# Results on ionisation energy, electron affinity and band gap for films that contain phosphorus

Listed here are 6 films that contain phosphorus with their ionisation energy, electron affinity and band gap, each obtained from an HSE06@PBE calculation in GPAW 26.7.0. These results rest on structures relaxed earlier with r2SCAN.

| crystal | crystal structure | film | ionisation energy (eV) | electron affinity (eV) | band gap (eV) |
|---|---|---|---|---|---|
| In3AsP2(11-20) | P3m1 | 8.4 Å | 5.496 | 3.80 | 1.7 |
| Al2AsP(110) | Pmn2_1 | 13.6 Å | 5.900 | 3.57 | 2.3 |
| Al2GaAs2P(010) | Imm2 | 5.9 Å | 5.791 | 4.62 | 1.2 |
| Al3Ga2P5(010) | Cm | 3.9 Å | 6.380 | 3.45 | 2.9 |
| Ga2InAs2P(100) | Imm2 | 4.1 Å | 5.712 | 3.33 | 2.4 |
| InP(11-20) | wurtzite | 4.2 Å | 6.017 | 3.32 | 2.7 |

The largest band gap in the table belongs to Al3Ga2P5(010), at 2.9 eV, and the smallest to Al2GaAs2P(010), at 1.2 eV. With some exceptions, the crystals whose band gap is larger show a smaller electron affinity. Against this trend, Al3Ga2P5(010) has a larger band gap than Ga2InAs2P(100) (2.9 eV and 2.4 eV), but its electron affinity of 3.45 eV is larger than the 3.33 eV of Ga2InAs2P(100).